### Elastic constant C12, elastic constant C33 and Poisson's ratio for a set of crystals of space group P-3m1

Below are elastic constant C12, elastic constant C33 and Poisson's ratio of 8 crystals of space group P-3m1. They come from PBEsol calculations run in the unnamed code.

```
crystal	C12 (GPa)	C33 (GPa)	Poisson's ratio
MgCdSe2	52.4	130.1	0.3529
Hf2PC	112.6	312.4	0.3100
In2Se3	29.8	14.2	0.2890
TiCrSb2	75.0	137.8	0.2755
TaNbC2	142.9	654.4	0.2646
CrMo3N4	217.3	813.2	0.2443
Ti2VC3	141.3	545.4	0.2067
Ti3C2N	143.1	549.5	0.1993
```

On the whole, the elastic constant C12 drops as the Poisson's ratio rises. One exception involves MgCdSe2 and In2Se3. Of the two, MgCdSe2 has the higher Poisson's ratio, 0.3529 to 0.2890. Its elastic constant C12, at 52.4 GPa, is higher than the 29.8 GPa of In2Se3. The 3 crystals that contain titanium have a mean Poisson's ratio of 0.2272. The others average 0.2922.